The table lists 11 crystals that contain aluminium. For each one it gives the effective electron mass, effective hole mass, volume per atom and band gap. All values were calculated with PBE+D3(BJ) in CP2K 2026.2.

```json
[
  {"crystal": "Al3Ga3SbAs5 (Cm)", "electron mass (mₑ)": 0.07, "hole mass (mₑ)": 0.144, "volume per atom (Å³)": 24.0, "band gap (eV)": 0.525},
  {"crystal": "Al3In2As4P (Cm)", "electron mass (mₑ)": 0.08, "hole mass (mₑ)": 0.393, "volume per atom (Å³)": 24.4, "band gap (eV)": 0.971},
  {"crystal": "AlBiSe3 (R3c)", "electron mass (mₑ)": 0.38, "hole mass (mₑ)": 0.437, "volume per atom (Å³)": 24.8, "band gap (eV)": 0.922},
  {"crystal": "LaAlTe3 (P3m1)", "electron mass (mₑ)": 0.16, "hole mass (mₑ)": 0.446, "volume per atom (Å³)": 35.0, "band gap (eV)": 0.384},
  {"crystal": "AlGa2N3 (P6_3mc)", "electron mass (mₑ)": 0.22, "hole mass (mₑ)": 0.552, "volume per atom (Å³)": 11.2, "band gap (eV)": 2.417},
  {"crystal": "Al2Ga3InN6 (Cm)", "electron mass (mₑ)": 0.19, "hole mass (mₑ)": 0.599, "volume per atom (Å³)": 11.9, "band gap (eV)": 1.830},
  {"crystal": "AlGa2InS6 (R3)", "electron mass (mₑ)": 0.11, "hole mass (mₑ)": 0.641, "volume per atom (Å³)": 18.8, "band gap (eV)": 0.925},
  {"crystal": "AlAgS2 (P3m1)", "electron mass (mₑ)": 0.20, "hole mass (mₑ)": 0.746, "volume per atom (Å³)": 17.9, "band gap (eV)": 1.752},
  {"crystal": "AlPTe2S2 (C2)", "electron mass (mₑ)": 0.57, "hole mass (mₑ)": 0.879, "volume per atom (Å³)": 28.9, "band gap (eV)": 0.392},
  {"crystal": "AlAgBr2Cl2 (Cm)", "electron mass (mₑ)": 0.34, "hole mass (mₑ)": 1.542, "volume per atom (Å³)": 24.3, "band gap (eV)": 2.340},
  {"crystal": "Al2O3 (R-3)", "electron mass (mₑ)": 0.40, "hole mass (mₑ)": 2.088, "volume per atom (Å³)": 9.0, "band gap (eV)": 5.827}
]
```

The effective electron mass and the effective hole mass tend to rise together. Where the effective electron mass is larger, the effective hole mass is usually larger too. The tendency does not hold for AlBiSe3 and AlGa2InS6. With 0.38 mₑ against 0.11 mₑ, AlBiSe3 has the larger effective electron mass, but with 0.437 mₑ against 0.641 mₑ, its effective hole mass is smaller. With PBE+D3(BJ), calculated band gaps usually come out below the measured ones.